Using SIESTA with LDA, the Fermi velocity and elastic constant C44 were calculated for 8 crystals of three elements, and the table below gives the values. The mean atomic mass follows from the chemical formula alone and is not a result of the calculations.

```
crystal     structure  mean atomic mass (u)  mean Fermi velocity (×10⁵ m/s)  C44 (GPa)
Na2InPb         F-43m                  92.0                            6.80          9
HfNbC2         P4/mmm                  73.9                            7.06        190
HgSnS2           R-3m                  95.9                            5.70         13
Zr2CN          P4/mmm                  52.1                            8.08        170
TaNiSi   half-Heusler                  89.2                            3.86         89
Mn2FeSb         F-43m                  71.9                            1.50        124
GeTeSe           P3m1                  93.1                            6.54         12
WSeS             P3m1                  98.3                            4.01         16
```

HfNbC2 has the highest elastic constant C44 in the table, 190 GPa, and Na2InPb the lowest elastic constant C44, 9 GPa. In most cases, a crystal with a higher mean atomic mass has a lower elastic constant C44. WSeS and Na2InPb run against this tendency: the mean atomic mass of WSeS is higher (98.3 u against 92.0 u), yet its elastic constant C44 is higher (16 GPa against 9 GPa).